### Computed maximum zone-centre phonon frequency without LO shift, mean nearest-neighbour distance and formation energy of crystals of space group I-4m2 that contain tellurium

The following table summarizes calculated maximum zone-centre phonon frequency without LO shift, mean nearest-neighbour distance and formation energy for 9 crystals of space group I-4m2 that contain tellurium. The calculations employed PET-OMat-S as implemented in UPET 0.3.1.

| crystal | max. phonon at Γ, no LO shift (cm⁻¹) | mean nearest-neighbour distance (Å) | formation energy (eV/atom) |
|---|---|---|---|
| GeP2Te4 | 162.30 | 2.7799 | 0.17 |
| GeAs2Te2S2 | 234.94 | 2.7008 | 0.13 |
| GeSb2Te2S2 | 229.52 | 2.8111 | -0.01 |
| GaGeBiTe4 | 184.20 | 2.8631 | -0.02 |
| GeBi2Te2S2 | 223.61 | 2.8489 | -0.07 |
| Mg2Cd3TeS4 | 350.85 | 2.5511 | -0.89 |
| Sc2GeTe2Se2 | 205.85 | 2.8042 | -0.98 |
| Mg5TeSe4 | 311.45 | 2.6263 | -1.17 |
| Mg5TeS4 | 379.15 | 2.5122 | -1.28 |

A larger mean nearest-neighbour distance is, for the most part, accompanied by a lower maximum zone-centre phonon frequency without LO shift. One departure from the trend concerns GeBi2Te2S2 and GeP2Te4: the mean nearest-neighbour distance of GeBi2Te2S2 is larger (2.8489 Å versus 2.7799 Å), yet its maximum zone-centre phonon frequency without LO shift (223.61 cm⁻¹) is higher than that of GeP2Te4 (162.30 cm⁻¹).